### Table of band gaps for crystals of space group Cm that contain nitrogen

The table lists the band gaps of 9 crystals of space group Cm that contain nitrogen, calculated with optB86b-vdW in VASP 6.6.1. The geometries come from an earlier relaxation with PBEsol. The mean atomic mass column is derived from the formula, not from the calculations.

```
crystal	mean atomic mass (u)	band gap (eV)
Al5InN6	27.8	2.537
Al4GaInN6	31.4	2.370
Al3Ga2InN6	34.9	2.127
AlGa4InN6	42.1	1.451
Ga5InN6	45.6	1.242
Ga3InN4	47.5	1.035
Ta5NbN6	90.1	0.000
ZrTi3CrN5	35.7	0.000
Ta5WN6	97.7	0.000
```

Among the 6 crystals that contain indium, the band gap averages 1.794 eV. Among the remaining crystals it averages 0.000 eV. As a rule, though not always, a higher mean atomic mass comes with a smaller band gap. The tendency does not hold for Ga5InN6 and ZrTi3CrN5. Although Ga5InN6 has a higher mean atomic mass (45.6 u, against 35.7 u for ZrTi3CrN5), its band gap of 1.242 eV is larger than the 0.000 eV of ZrTi3CrN5.

These calculations say nothing about whether every crystal listed can be made, and some of them exist only on paper.